Below are 16 silver-doped crystals with their distance to the site's neighbours, change in volume per atom, maximum gap near the Fermi level and substitution energy. I computed every value in the unnamed code at the r2SCAN+rVV10 level.

```
crystal     crystal structure                      defect  mean distance to neighbours (Å)  change in volume (%)  max. gap near the Fermi level (eV)  substitution energy (eV)
ZnTe                 wurtzite  Ag-doped, cell of 36 atoms                           2.7218                 0.347                                1.73                       1.5
ZnCu2SiTe4              I-42m  Ag-doped, cell of 32 atoms                           2.7223                 0.484                                0.54                       0.8
SrTiO3                 I4/mcm  Ag-doped, cell of 40 atoms                           2.0311                 1.060                                0.94                      11.8
GeBi2Te4                 R-3m  Ag-doped, cell of 28 atoms                           3.0396                -3.896                                0.82                       1.3
Zn2GaCuS4               I-42m  Ag-doped, cell of 32 atoms                           2.4619                 1.082                                1.75                       2.2
ZnS                       R3m  Ag-doped, cell of 30 atoms                           2.4670                 0.934                                2.41                       2.7
ZnO                 rock salt  Ag-doped, cell of 32 atoms                           2.2756                 1.890                                0.39                       3.7
GeO2                 P4_12_12  Ag-doped, cell of 24 atoms                           1.9539                 6.451                                1.81                       8.3
LiNbO3                    R3c  Ag-doped, cell of 40 atoms                           2.4446                 3.034                                2.77                       4.2
GeSb2Te4                  R3m  Ag-doped, cell of 28 atoms                           3.0086                -3.089                                0.40                       0.4
CuSiO3                   Pmma  Ag-doped, cell of 40 atoms                           2.0697                 1.772                                1.35                       2.0
YCuO2                    R-3m  Ag-doped, cell of 28 atoms                           2.0384                 0.790                                2.91                       0.5
Cu2ZnSnS4               I-42m  Ag-doped, cell of 40 atoms                           2.4927                 1.423                                0.33                       0.5
MnGa2Se4                  I-4  Ag-doped, cell of 35 atoms                           2.6003                -0.043                                1.62                       2.2
Cu3PSe4                Pmn2_1  Ag-doped, cell of 32 atoms                           2.6052                 1.652                                0.40                       0.2
SnS2                CdI2 type  Ag-doped, cell of 27 atoms                           2.5253                -1.530                                0.82                       3.0
```

Of all the crystals here, Ag-doped GeO2 has the largest change in volume per atom (6.451 %) and Ag-doped GeBi2Te4 the smallest change in volume per atom (-3.896 %). The change in volume per atom and the distance to the site's neighbours tend to run against each other: where the change in volume per atom is larger, the distance to the site's neighbours is mostly smaller.

Ag-doped Cu3PSe4 has a larger change in volume per atom than Ag-doped YCuO2 (1.652 % against 0.790 %), yet its distance to the site's neighbours is larger (2.6052 Å against 2.0384 Å). I see the same kind of exception for Ag-doped LiNbO3 and Ag-doped SrTiO3. With 3.034 %, Ag-doped LiNbO3 has a larger change in volume per atom than Ag-doped SrTiO3 with 1.060 %, but its distance to the site's neighbours of 2.4446 Å is larger than the 2.0311 Å of Ag-doped SrTiO3. Of the crystals in the table, 4 contain tellurium. Their mean change in volume per atom is -1.538 %, while the others average 1.543 %. Defect energies in this data set refer to neutral defects, with atoms exchanged with the pure elements.